All values in the table come from SevenNet-0 calculations in SevenNet, and they cover the outward shift of the neighbours, defect formation energy and maximum shift of a host atom of 11 antimony vacancies.

| crystal | crystal structure | defect | mean outward shift of neighbours (Å) | defect formation energy (eV) | max. shift of a host atom (Å) |
|---|---|---|---|---|---|
| Nb3Sb | Pm-3n | Sb vacancy, cell of 31 atoms | −0.01 | 2.131 | 0.07 |
| Th2SbN2 | I4/mmm | Sb vacancy, −2% biaxial strain in the (001) plane, cell of 24 atoms | −0.03 | −0.053 | 0.14 |
| Sb | R-3m | Sb vacancy, cell of 31 atoms | 0.16 | 0.925 | 0.16 |
| GaSb | I-4m2 | Sb vacancy, cell of 31 atoms | −0.02 | 0.428 | 0.39 |
| Al2In4Sb3P3 | P3m1 | Sb vacancy (next to 3 Al and 1 In), cell of 35 atoms | −0.55 | 2.338 | 0.59 |
| Al4Sb2AsP | R3m | Sb vacancy (site 1 of 2), cell of 31 atoms | −0.43 | 2.050 | 0.67 |
| GaIn2Sb3 | P3m1 | Sb vacancy (next to 4 In), cell of 23 atoms | −0.48 | 1.511 | 0.68 |
| Al6Sb2As3P | Pmm2 | Sb vacancy (site 1 of 2), cell of 23 atoms | −0.59 | 2.283 | 0.70 |
| Al3Ga4InSb6As2 | Pm | Sb vacancy (site 6 of 6), cell of 31 atoms | −0.46 | 2.221 | 0.77 |
| BiSbTe3 | – | Sb vacancy, sheet, cell of 19 atoms | 0.14 | 0.926 | 0.87 |
| BiSbTe2Se | – | Sb vacancy (next to 2 Se and 4 Te), sheet, cell of 19 atoms | −0.06 | 1.157 | 1.19 |

The Sb vacancy in Al2In4Sb3P3 has the highest defect formation energy in the table, at 2.338 eV, and the Sb vacancy in Th2SbN2 the lowest, at −0.053 eV. Crystals with a higher defect formation energy mostly have a smaller outward shift of the neighbours, though not in every case. The Sb vacancy in Nb3Sb doesn't follow this. Its defect formation energy is higher than that of the Sb vacancy in BiSbTe2Se (2.131 eV against 1.157 eV), yet its outward shift of the neighbours, −0.01 Å, is larger than the −0.06 Å of the Sb vacancy in BiSbTe2Se. Averaged over the 4 crystals that contain aluminium, the defect formation energy comes to 2.223 eV. For the rest it is 1.004 eV. The defect energies are for neutral defects, with atoms exchanged with the pure elements.